Calculated distance to the site's neighbours and change in volume per atom for point defects in crystals that contain zinc

For 9 point defects in crystals that contain zinc the table gives distance to the site's neighbours and change in volume per atom. The numbers were calculated with PET-OMat-S, run in UPET.

| crystal | crystal structure | defect | mean distance to neighbours (Å) | change in volume (%) |
|---|---|---|---|---|
| ZnAlCu12Bi2 | P-6m2 | 25% Pb | 2.7654 | -0.613 |
| Mg2ZnO3 | P-3m1 | Cd-doped, cell of 36 atoms | 2.2489 | 2.241 |
| ZnTe | wurtzite | Mn-doped, cell of 36 atoms | 2.7160 | 0.389 |
| ZnBeO2 | Pmn2_1 | 12.5% Ga, −2% biaxial strain in the (001) plane | 1.8817 | 0.096 |
| Mg6ZnO7 | R-3m | 4.76% N | 2.1322 | 0.738 |
| ScZn3 | P6_3/mmc | 25% Hf | 2.8813 | -0.702 |
| InGaZnO4 | R3m | Nb-doped, cell of 28 atoms | 1.9811 | 4.998 |
| Mg3Zn2O5 | C2/m | Ga-doped, cell of 30 atoms | 2.1333 | 2.071 |
| ZnCdHgS3 | P3m1 | 16.7% Ag | 2.5238 | -0.603 |

Nb-doped InGaZnO4 has the largest change in volume per atom in the table, 4.998 %, while ScZn3 with 25% Hf has the smallest, -0.702 %. Distance to the site's neighbours and change in volume per atom roughly move against each other: where the distance to the site's neighbours is larger, the change in volume per atom is mostly smaller. The trend fails for Cd-doped Mg2ZnO3 and ZnBeO2 with 12.5% Ga. Cd-doped Mg2ZnO3 leads in distance to the site's neighbours, 2.2489 Å to 1.8817 Å, and yet its change in volume per atom of 2.241 % is larger than the 0.096 % of ZnBeO2 with 12.5% Ga. Averaged over the 5 crystals that contain oxygen, the change in volume per atom is 2.029 %, against -0.382 % for the rest.